Using Stillinger-Weber in LAMMPS, we obtained the outward shift of the neighbours and maximum shift of a host atom of 14 point defects in crystals that contain cadmium. The table shows them.

| crystal | crystal structure | defect | mean outward shift of neighbours (Å) | max. shift of a host atom (Å) |
|---|---|---|---|---|
| ZnCdSe2 | P-4m2 | Cd-on-Zn antisite, +3% biaxial strain in the (001) plane, cell of 32 atoms | 0.11 | 0.1 |
| Zn2Cd2TeSe2S | P3m1 | Zn vacancy (next to 3 S and 1 Se), cell of 31 atoms | 0.24 | 0.3 |
| CdTe | I-4m2 | Cd vacancy, +0.75% biaxial strain in the (001) plane, cell of 31 atoms | 0.01 | 0.0 |
| Cd2TeSe | P-4m2 | Te-on-Se antisite, cell of 32 atoms | 0.13 | 0.1 |
| Zn3CdTe2SeS | Cm | Se-on-Cd antisite, cell of 32 atoms | 0.04 | 0.1 |
| Zn2CdHg3Te6 | Cm | Hg-on-Zn antisite (site 2 of 2), cell of 24 atoms | 0.11 | 0.1 |
| Cd4Se3S | P3m1 | Cd vacancy (site 3 of 4), cell of 31 atoms | -0.01 | 0.0 |
| Cd2SeS | P3m1 | S-on-Se antisite, cell of 36 atoms | -0.06 | 0.1 |
| Zn2CdHg3Se3S3 | P31m | S-on-Se antisite, cell of 36 atoms | -0.07 | 0.1 |
| Cd7Se2S5 | R3m | Cd vacancy (site 4 of 7), cell of 41 atoms | 0.02 | 0.0 |
| Cd4Te2SeS | Pm | Te-on-S antisite, cell of 32 atoms | 0.19 | 0.2 |
| CdHg2S3 | P3m1 | Hg vacancy (site 1 of 2), cell of 23 atoms | 0.00 | 0.0 |
| Cd3Se2S | P3m1 | Se vacancy (site 4 of 4), cell of 35 atoms | -0.03 | 0.0 |
| CdHg2Se3 | P3m1 | Hg-on-Se antisite (next to 4 Hg), cell of 24 atoms | 0.31 | 0.4 |

The Hg-on-Se antisite in CdHg2Se3 has the largest outward shift of the neighbours, 0.31 Å. The S-on-Se antisite in Zn2CdHg3Se3S3 has the smallest outward shift of the neighbours, -0.07 Å. In most cases, a larger maximum shift of a host atom goes with a larger outward shift of the neighbours. Compare the S-on-Se antisite in Zn2CdHg3Se3S3 with the Cd vacancy in Cd7Se2S5. The maximum shift of a host atom of the S-on-Se antisite in Zn2CdHg3Se3S3 is larger, at 0.1 Å against 0.0 Å. But its outward shift of the neighbours is smaller, at -0.07 Å against 0.02 Å.